## Computed minimum optical phonon frequency and band gap for a set of crystals of space group I4mm that contain nitrogen

The minimum optical phonon frequency and band gap shown for these 11 crystals of space group I4mm that contain nitrogen are calculated values, obtained with PBEsol in VASP.

```
crystal     min. optical phonon at Γ (cm⁻¹)  band gap (eV)
LaScInN3                              83.44            0.2
ScAlGaN3                             137.00            0.7
HfTiN2O                              174.47            0.9
ZrTiVN3                              164.90            0.0
ZrHf2CN2                             136.15            0.0
ScAlInN3                             −92.81            0.7
YScGaN3                             −170.82            0.6
ZrTiMoN3                              79.02            0.0
Y2Sc2InN5                            −83.91            0.2
Sc3Al3InN7                            75.50            0.2
ZrTiNbN3                             155.80            0.0
```

YScGaN3 has the lowest minimum optical phonon frequency in the set, −170.82 cm⁻¹, while that of HfTiN2O is the highest, at 174.47 cm⁻¹. There is no obvious trend linking minimum optical phonon frequency to band gap among these crystals.

Imaginary phonon frequencies appear in the table as negative numbers. Any such entry means the structure, as shown, is not stable.